For 8 crystals that contain silver, the table reports the Fermi velocity, elastic constant C13 and density. These are calculated values: VASP was used with PBEsol throughout.

| crystal | mean Fermi velocity (×10⁵ m/s) | C13 (GPa) | density (g/cm³) |
|---|---|---|---|
| Cu2AgIr (P4/mmm) | 5.0 | 181.73 | 13.37 |
| InAgPt2 (P4/mmm) | 5.9 | 161.88 | 15.59 |
| ZnAg (P4/mmm) | 14.3 | 113.17 | 9.48 |
| HfTiAg (I4mm) | 4.0 | 109.39 | 10.17 |
| InCu2Ag (P-3m1) | 9.6 | 89.13 | 9.27 |
| AlCu2Ag (P-3m1) | 8.2 | 88.90 | 7.92 |
| In2CuAg (P-6m2) | 9.9 | 64.55 | 8.93 |
| In2AgN (P4/mmm) | 3.7 | 33.23 | 6.11 |

Cu2AgIr has the highest elastic constant C13 in this set, 181.73 GPa, while In2AgN has the lowest, 33.23 GPa. In most cases, a crystal whose density is higher also has an elastic constant C13 that is higher, although there are exceptions. Not every pair follows the trend. InAgPt2, whose density is higher than that of Cu2AgIr (15.59 g/cm³ versus 13.37 g/cm³), has an elastic constant C13 of 161.88 GPa, which is lower than the 181.73 GPa found for Cu2AgIr.